The 8 crystals that contain boron in the table below were treated with r2SCAN in VASP, and their calculated effective hole mass and band gap are listed.

| crystal | structure | hole mass (mₑ) | band gap (eV) |
|---|---|---|---|
| AlB2As2P | P3m1 | 0.299 | 1.0 |
| B2PN | Pmc2_1 | 0.304 | 1.2 |
| B6Bi | R-3m | 0.454 | 1.0 |
| AlBN2 | R-3m | 0.658 | 3.1 |
| Al5B2N7 | R3m | 0.780 | 3.6 |
| YScBN3 | Pm | 1.128 | 1.3 |
| SrGaBO4 | Pnma | 1.956 | 4.3 |
| B2Se3 | P3_121 | 2.002 | 2.0 |

Broadly speaking, the band gap follows the effective hole mass: where one is larger, the other is usually larger. YScBN3 and AlBN2 depart from this pattern: with 1.128 mₑ against 0.658 mₑ, YScBN3 has the larger effective hole mass, yet its band gap of 1.3 eV is smaller than the 3.1 eV found for AlBN2.